The table below lists the volume per atom and density of 8 crystals of space group I4mm that contain germanium, calculated with rSCAN in VASP 6.6.1. No calculation was needed for the mean atomic mass, which is given by the formula.

```
crystal    volume per atom (Å³)  mean atomic mass (u)  density (g/cm³)
ZrTiGe2O6                  13.3                    38             4.73
W2MoSi5Ge                  13.7                    75             9.14
NbW2Si5Ge                  14.1                    75             8.84
WSiGe                      14.2                    95            11.06
EuNiGe3                    18.3                    86             7.77
LaFeGe3                    18.7                    83             7.32
EuRhGe3                    19.5                    95             8.05
LaIrGe3                    20.0                   110             9.12
```

In most cases, the crystal with the larger volume per atom also has the higher mean atomic mass. Compare LaFeGe3 and WSiGe: LaFeGe3 has a larger volume per atom, 18.7 Å³ against 14.2 Å³, and still its mean atomic mass of 83 u is lower than the 95 u of WSiGe. If we take only the 3 crystals that contain silicon, the mean volume per atom is 14.0 Å³, compared with 18.0 Å³ for the remaining ones. The volume per atom ranges from 13.3 Å³ for ZrTiGe2O6 to 20.0 Å³ for LaIrGe3.

The calculations do not establish that all of these crystals can be made, and a few of them exist only on paper.